The table below lists the work function and mean nearest-neighbour distance of 14 films with (0001) faces. I calculated all values with LDA in the unnamed code.

```
crystal          crystal structure                    film  work function (eV)  mean nearest-neighbour distance (Å)
Co(0001)                       hcp                   6.0 Å                 5.4                                2.383
Mn3Ir(0001)                      –  8 Å, Mn at the surface                 5.3                                2.332
Ru3Mo(0001)               P6_3/mmc                  12.9 Å                 5.0                                2.561
Ag(0001)                  P6_3/mmc                  16.5 Å                 4.9                                2.816
Mn3Al3Ir2(0001)                  –  8 Å, Al at the surface                 4.8                                2.437
TaGeAs(0001)                     –  9 Å, As at the surface                 4.7                                2.613
TaSiGe(0001)                     –  9 Å, Si at the surface                 4.6                                2.530
TaGe2(0001)                      –  9 Å, Ge at the surface                 4.6                                2.586
Te(0001)                    P3_121                  10.0 Å                 4.6                                2.793
InMo3Se3(0001)              P6_3/m                   6.7 Å                 4.5                                2.613
MoSn2(0001)                 P6_222                   7.4 Å                 4.4                                2.774
TaAlGe(0001)                     –  9 Å, Al at the surface                 4.4                                2.614
Mg3Mn3Ir2(0001)                  –  8 Å, Mg at the surface                 4.3                                2.414
Ti2O3(0001)                   R-3c                   4.6 Å                 3.6                                1.849
```

I find the largest work function for Co(0001), 5.4 eV, and the smallest for Ti2O3(0001), 3.6 eV. As far as this table goes, the work function does not follow the mean nearest-neighbour distance in any recognisable way. Compare Co(0001) with Mg3Mn3Ir2(0001). With 2.383 Å and 2.414 Å, the two are almost alike in mean nearest-neighbour distance, yet the work function is 5.4 eV for Co(0001) and 4.3 eV for Mg3Mn3Ir2(0001).